# The band gap and effective electron mass of crystals that contain tin

The calculations cover 9 crystals that contain tin. They were run with PBE in FLEUR. The table collects the resulting band gap and effective electron mass. Before these calculations, all structures had been relaxed with PBEsol. The mean atomic mass is not a calculated result. It follows directly from the formula.

| crystal | structure | band gap (eV) | electron mass (mₑ) | mean atomic mass (u) |
|---|---|---|---|---|
| CaZr2SnO6 | P4/mmm | 2.703 | 0.71 | 43.72 |
| SiGeSn2O8 | P2/m | 1.505 | 0.23 | 38.84 |
| SrSn2PbO6 | P4/mmm | 1.480 | 0.24 | 62.82 |
| SiSn3O8 | Immm | 1.478 | 0.22 | 42.68 |
| Mg5Sn2O7 | C2/m | 1.103 | 0.40 | 33.64 |
| Na2SnAs2S6 | P-3 | 0.960 | 0.39 | 46.08 |
| Mg2SnS3 | Immm | 0.907 | 0.39 | 43.92 |
| Si2SnPbO8 | Pmmm | 0.883 | 0.22 | 42.51 |
| Li2SnO2 | P-3m1 | 0.803 | 0.53 | 32.92 |

In this table, knowing the mean atomic mass of a crystal tells us little about its effective electron mass. The 3 crystals that contain silicon have a mean effective electron mass of 0.22 mₑ. The others have a mean of 0.44 mₑ. For CaZr2SnO6 and Mg2SnS3, the mean atomic mass nearly matches, at 43.72 u and 43.92 u. The effective electron mass clearly does not, at 0.71 mₑ and 0.39 mₑ.